Maximum atomic spin moment and gap between filled and empty levels of point defects in crystals that contain oxygen: calculated values

In the table, calculated values of the maximum atomic spin moment and gap between filled and empty levels are given for 13 point defects in crystals that contain oxygen. The calculations were performed with the unnamed plane-wave code at the r2SCAN level. All structures had been relaxed previously, using PBE.

```
crystal     crystal structure                                      defect  max. spin moment of an atom (μB)  gap between filled and empty levels (eV)
Al2P3H3O9              P6_3/m                   N-doped, cell of 34 atoms                               0.5                                     1.791
SiO2                    I-42d  middle pair of N dopants, cell of 24 atoms                               0.6                                     1.562
NiSbO3                     R3                  Cl-doped, cell of 40 atoms                               1.6                                     1.217
PbSbClO2                 Cmcm                  Ga-doped, cell of 30 atoms                               0.2                                     1.203
ZrHfSi2O8                 I-4                Zr vacancy, cell of 59 atoms                               0.4                                     0.577
Cd2SnO4                  Pbam                  Cu-doped, cell of 28 atoms                               0.7                                     0.561
LiCrO2                   C2/m                   F-doped, cell of 32 atoms                               2.6                                     0.555
La2Lu2Y2O9               P3m1           Cu interstitial, cell of 46 atoms                               0.1                                     0.330
MgZn4CdO6                  Cm  Zn vacancy (site 3 of 4), cell of 35 atoms                               0.3                                     0.000
MgZnCdO3                 P3m1                  Li-doped, cell of 24 atoms                               0.1                                     0.000
Li2Mn3CdO8               R-3m                  Mg-doped, cell of 28 atoms                               2.7                                     0.000
BiFeO3                    R3c                Bi vacancy, cell of 29 atoms                               3.7                                     0.000
AlGa3O6                    Cm                  Pb-doped, cell of 30 atoms                               0.2                                     0.000
```

A mean gap between filled and empty levels of 0.140 eV is obtained for the 4 crystals that contain cadmium, compared with 0.804 eV for the rest. Within this table, the gap between filled and empty levels shows no recognisable trend with the maximum atomic spin moment.